Maximum atomic spin moment and gap between filled and empty levels of point defects in crystals that contain silicon

The following values of maximum atomic spin moment and gap between filled and empty levels were obtained by calculation for 8 point defects in crystals that contain silicon. All calculations used PBEsol as implemented in VASP 6.6.1.

```
crystal	crystal structure	defect	max. spin moment of an atom (μB)	gap between filled and empty levels (eV)
Mg2SiO4	P-3m1	3.12% N	0.51	0.75
Si3Ge3N8	R3	6.25% C	0.34	0.72
SiGe3O8	C2	6.25% Cl	0.33	0.52
HfSiO4	F-43m	Bi-doped, cell of 24 atoms	0.19	0.41
Mg3ZnSi4N8	P1	N vacancy (site 4 of 8), cell of 31 atoms	0.13	0.37
Mg2SiSnN4	I-4	Ga-doped, cell of 32 atoms	0.10	0.00
SiO2	C2	25% Al	0.29	0.00
Si5GeN8	R-3m	Si vacancy (4-fold site), cell of 27 atoms	0.00	0.00
```

As a tendency, the crystals whose maximum atomic spin moment is larger also show a larger gap between filled and empty levels. One departure from this concerns SiO2 with 25% Al and the N vacancy in Mg3ZnSi4N8. Although the maximum atomic spin moment of SiO2 with 25% Al is larger, at 0.29 μB against 0.13 μB, its gap between filled and empty levels is smaller, at 0.00 eV against 0.37 eV.